## Maximum atomic spin moment and density of states near the Fermi level computed for crystals of two elements

Calculations with revTPSS in VASP 6.6.1 were carried out for 7 crystals of two elements, and the resulting maximum atomic spin moment and density of states near the Fermi level are tabulated below. Relaxation of the crystal structures had been carried out with r2SCAN in advance. Values of the mean atomic mass derive from the formula rather than from the calculations.

| crystal | max. spin moment of an atom (μB) | mean atomic mass (u) | DOS within 0.2 eV of the Fermi level (states/eV per atom) |
|---|---|---|---|
| CoRu3 (Pmm2) | 0.73 | 91 | 1.0 |
| CoRu (CsCl type) | 1.77 | 80 | 1.8 |
| LaCo5 (P6/mmm) | 1.60 | 72 | 1.6 |
| LaNi5 (P6/mmm) | 0.38 | 72 | 0.9 |
| MnCo (CsCl type) | 2.90 | 57 | 0.8 |
| TiCo (CsCl type) | 1.07 | 53 | 0.7 |
| VO2 (I4_1/amd) | 1.09 | 28 | 0.5 |

Sorting by the density of states near the Fermi level does not bring the maximum atomic spin moment into any recognisable order. The largest maximum atomic spin moment in the table is found for MnCo (2.90 μB), the smallest for LaNi5 (0.38 μB).